**Table of lattice parameter a and density for crystals of space group I4/mmm that contain silicon**

We ran r2SCAN calculations in the unnamed code for 6 crystals of space group I4/mmm that contain silicon. The table shows the resulting lattice parameter a and density.

| crystal | a (Å) | density (g/cm³) |
|---|---|---|
| WSi2 | 3.212 | 9.9 |
| NbNi2Si2 | 3.586 | 6.9 |
| ZrNi2Si2 | 3.751 | 6.5 |
| HfNi2Si2 | 3.723 | 8.8 |
| ThAu2Si2 | 4.356 | 11.8 |
| TaNi2Si2 | 3.574 | 9.3 |

The lattice parameter a does not follow the density in any obvious way. Of all entries, ThAu2Si2 has the largest lattice parameter a, 4.356 Å. WSi2 has the smallest one, 3.212 Å.